Computed Young's modulus and mean nearest-neighbour distance of crystals of space group Pmm2

The table holds calculated Young's modulus and mean nearest-neighbour distance. It covers 14 crystals of space group Pmm2. The method is PET-OMat-S, and the program is UPET 0.3.1.

```
crystal     Young's modulus (GPa)  mean nearest-neighbour distance (Å)
In8Sb3As5                      55                                 2.72
AlInBiAs                       54                                 2.65
ZnHgTeSe                       47                                 2.62
GaCu6Bi                        58                                 2.57
TiNbAl2Co4                    177                                 2.50
TaVNi6                        231                                 2.48
Mn2CrCo                       260                                 2.45
MgBeCd2Se4                     53                                 2.45
NbV5CoRh                      235                                 2.43
ZrTa3C4                       227                                 2.27
Ta2Nb2CN2                     399                                 2.18
ZrNbW2N4                      433                                 2.18
Ta2NbN3                       438                                 2.09
Ca2NbFeO6                     109                                 2.02
```

The Young's modulus ranges from 47 GPa for ZnHgTeSe to 438 GPa for Ta2NbN3. The mean nearest-neighbour distances mostly run against the Young's moduli. A crystal with a higher Young's modulus usually has a smaller mean nearest-neighbour distance. Mn2CrCo and Ca2NbFeO6 are one exception to this. The Young's modulus of Mn2CrCo is higher (260 GPa against 109 GPa). Its mean nearest-neighbour distance is larger (2.45 Å against 2.02 Å).